**Minimum direct gaps for a set of crystals of space group C2/m**

The entries in the table are the minimum direct gaps of 17 crystals of space group C2/m, computed with HSE06 in VASP 6.6.1. These calculations start from structures relaxed with PBEsol, not with the method used for the properties themselves. The column with the mean atomic mass is taken from the formula of each crystal rather than computed.

| crystal | mean atomic mass (u) | minimum direct gap (eV) |
|---|---|---|
| Mg3CdF8 | 28.11 | 7.6 |
| Ga2Si2O7 | 27.96 | 5.6 |
| Mg3ZnO4 | 25.29 | 5.6 |
| TiZnO3 | 32.25 | 5.3 |
| Ge2OF5 | 32.03 | 5.3 |
| YCO | 38.97 | 4.3 |
| Sn2OF5 | 43.55 | 3.6 |
| GaInO3 | 46.51 | 3.5 |
| NaCo2AgO4 | 39.09 | 3.3 |
| ScAlN2 | 24.99 | 2.9 |
| YSc2Al3N6 | 28.65 | 1.8 |
| TlCu7O4 | 59.43 | 1.6 |
| HgN2 | 76.20 | 1.4 |
| Bi4BrNO4 | 99.38 | 1.2 |
| Sc2Ti2Se7 | 67.13 | 0.9 |
| Bi4PIO4 | 105.78 | 0.9 |
| Pb5TeSe4 | 147.95 | 0.8 |

Crystals with a higher mean atomic mass tend to have a smaller minimum direct gap, although the trend is not without exceptions. The trend does not hold for TiZnO3 and ScAlN2. With 32.25 u, TiZnO3 has the higher mean atomic mass (against 24.99 u for ScAlN2), but its minimum direct gap is larger: 5.3 eV against 2.9 eV.

The mean minimum direct gap is 5.5 eV for the 3 crystals that contain fluorine and 2.8 eV for all other crystals in the table. Of the crystals listed, Mg3CdF8 has the largest minimum direct gap, 7.6 eV, and Pb5TeSe4 the smallest, 0.8 eV. In mean atomic mass, Mg3CdF8 and YSc2Al3N6 hardly differ (28.11 u against 28.65 u). In minimum direct gap, however, they are well apart, at 7.6 eV and 1.8 eV.